## The density and mean nearest-neighbour distance of some crystals of space group Cm that contain nitrogen

Below are 11 crystals of space group Cm that contain nitrogen. Their density and mean nearest-neighbour distance come from calculations with PET-OMat-S in UPET. The column with the mean atomic mass needs no calculation. The formula is enough to find it.

| crystal | density (g/cm³) | mean nearest-neighbour distance (Å) | mean atomic mass (u) |
|---|---|---|---|
| YSc3InN5 | 5.438 | 2.264 | 41 |
| Ti2TaNb3N6 | 8.335 | 2.128 | 53 |
| GaAlN2 | 4.631 | 1.918 | 31 |
| W2MoN3 | 13.593 | 2.179 | 84 |
| Ti2VCr2N5 | 5.832 | 2.008 | 32 |
| Al7InN8 | 3.837 | 1.911 | 26 |
| Ga6PN5 | 5.506 | 1.999 | 43 |
| GaIn5As5N | 5.498 | 2.460 | 86 |
| Al2PN | 2.734 | 2.029 | 25 |
| YGaIn2N4 | 5.937 | 2.086 | 56 |
| Ga2InN3 | 6.237 | 1.995 | 49 |

The mean atomic mass and the density tend to rise together. A crystal with a higher mean atomic mass usually has a higher density too. GaIn5As5N does not fit the trend when compared with Ga2InN3. It has the higher mean atomic mass of the two (86 u and 49 u). However, its density is lower (5.498 g/cm³ and 6.237 g/cm³). GaIn5As5N has heavier atoms than Ga2InN3, but it is less dense. The reason is that its atoms take up more room. The volume per atom is 25.983 Å³ for GaIn5As5N and 13.147 Å³ for Ga2InN3. W2MoN3 has the highest density in the table, at 13.593 g/cm³. Al2PN has the lowest density, at 2.734 g/cm³. The mean density is 3.734 g/cm³ for the 3 crystals that contain aluminium. It is 7.047 g/cm³ for the other crystals.